With PBEsol in the unnamed plane-wave code, the density of states near the Fermi level and transverse speed of sound were calculated for 10 crystals of space group Pmm2, and the table collects the results.

```
crystal      DOS within 0.2 eV of the Fermi level (states/eV per atom)  transverse speed of sound (km/s)
CuIrW2                                                            0.64                               2.6
PtRhMo2                                                           0.57                               3.5
TaNbCN                                                            0.53                               4.2
WMoN2                                                             0.52                               3.6
W2SiC                                                             0.49                               2.8
PtIrW2                                                            0.47                               3.1
VMoN2                                                             0.47                               5.5
Al2SbAs                                                           0.33                               2.9
Ga2In2Bi3As                                                       0.12                               1.6
TaVN2                                                             0.10                               4.8
```

In this table, the transverse speed of sound and the density of states near the Fermi level show no clear connection. The mean density of states near the Fermi level is 0.53 states/eV per atom for the 4 crystals that contain tungsten and 0.35 states/eV per atom for all others. In the table, the highest density of states near the Fermi level belongs to CuIrW2 (0.64 states/eV per atom) and the lowest density of states near the Fermi level to TaVN2 (0.10 states/eV per atom).